Table of maximum atomic spin moment and substitution energy, gallium-doped crystals that contain oxygen

Calculated maximum atomic spin moment and substitution energy for 10 gallium-doped crystals that contain oxygen follow. Method: r2SCAN, program: VASP.

```
crystal,crystal structure,defect,max. spin moment of an atom (μB),substitution energy (eV)
MgSiO3,R-3,"Ga-doped, cell of 40 atoms",0.1,5.215
CdSnO3,Pnma,"Ga-doped, cell of 40 atoms",0.1,1.859
Na2MgC2O6,R-3,"Ga-doped, cell of 44 atoms",0.2,3.268
HfTiO4,P2_12_12,"Ga-doped, cell of 24 atoms",0.2,6.327
Ge2SnO6,C2/c,"Ga-doped, cell of 36 atoms",0.3,1.866
Ba2SnO4,Pbam,"Ga-doped, cell of 28 atoms",0.4,1.358
WSnO4,P2_13,"Ga-doped, cell of 24 atoms",0.4,0.926
NiMoO4,P2/c,"Ga-doped, cell of 24 atoms",1.6,-1.256
CrO2,P4_2/mnm,"Ga-doped, cell of 24 atoms",2.2,1.830
Cr2CdO4,spinel,"Ga-doped, cell of 28 atoms",3.0,0.137
```

Similar substitution energy does not mean similar maximum atomic spin moment. Ga-doped CdSnO3: 1.859 eV, 0.1 μB. Ga-doped CrO2: 1.830 eV, 2.2 μB. A higher substitution energy generally goes with a smaller maximum atomic spin moment, though not in every case. Ga-doped Na2MgC2O6 and Ga-doped CdSnO3 go against this tendency. Ga-doped Na2MgC2O6 has the higher substitution energy (3.268 eV against 1.859 eV), yet its maximum atomic spin moment is larger: 0.2 μB against 0.1 μB. The 4 crystals that contain tin have a mean maximum atomic spin moment of 0.3 μB. The others average 1.2 μB. Defects here carry no charge. Energies are given for atoms exchanged with the pure elements.